# Current results on lattice parameter a and transverse speed of sound for crystals with the spinel structure

In this round I calculated lattice parameter a and transverse speed of sound for 9 crystals with the spinel structure using UPET with PET-OMat-S, and I list the values here.

\begin{tabular}{lrr}
\hline
crystal & a (Å) & transverse speed of sound (km/s) \\
\hline
Y2CdSe4 & 11.805 & 1.9 \\
Mg2SnO4 & 8.671 & 4.1 \\
Mn2SiO4 & 8.473 & 4.1 \\
AlCd2O4 & 8.965 & 2.3 \\
Cr2NiSe4 & 10.296 & 1.8 \\
TiNi2O4 & 8.413 & 3.8 \\
Sc2FeSe4 & 11.032 & 1.9 \\
LiCo2O4 & 8.038 & 3.4 \\
ZnFe2Se4 & 10.236 & 2.2 \\
\hline
\end{tabular}

The mean transverse speed of sound differs between the two groups, at 1.9 km/s for the 4 crystals that contain selenium and 3.5 km/s for all others. I see a general tendency for a larger lattice parameter a to go with a lower transverse speed of sound. I note an exception in Mg2SnO4 compared with LiCo2O4: its lattice parameter a is larger (8.671 Å versus 8.038 Å), while its transverse speed of sound is higher (4.1 km/s versus 3.4 km/s).